## Computed mean nearest-neighbour distance and density of states near the Fermi level for films with (0001) faces

The values in the table are the mean nearest-neighbour distance and density of states near the Fermi level of 9 films with (0001) faces, each calculated with PBEsol in CP2K 2026.2.

| crystal | crystal structure | film | mean nearest-neighbour distance (Å) | DOS within 0.2 eV of the Fermi level (states/eV per atom) |
|---|---|---|---|---|
| Hf(0001) | hcp | 7.5 Å | 3.0226 | 1.8 |
| Ti(0001) | P6/mmm | 4.7 Å | 2.5813 | 1.6 |
| RhRu(0001) | – | 9 Å, Rh at the surface | 2.6103 | 1.2 |
| PdRu(0001) | – | 9 Å, Pd at the surface | 2.6311 | 1.1 |
| Ru(0001) | hcp | 17.2 Å | 2.6119 | 1.0 |
| Ba5In6Pb9(0001) | – | 14 Å, In at the surface | 3.3979 | 0.7 |
| TaGe2(0001) | – | 9 Å, Ta at the surface | 2.6137 | 0.7 |
| Ba5Pb9Sb6(0001) | – | 14 Å, Sb at the surface | 3.3570 | 0.6 |
| BaPb3(0001) | – | 14 Å, Pb at the surface | 3.4505 | 0.5 |

Broadly, the crystals with the larger mean nearest-neighbour distances were those with the lower densities of states near the Fermi level. One exception was Hf(0001) compared with Ru(0001). Its mean nearest-neighbour distance was larger, at 3.0226 Å versus 2.6119 Å, but its density of states near the Fermi level, at 1.8 states/eV per atom, was higher than the 1.0 states/eV per atom of Ru(0001).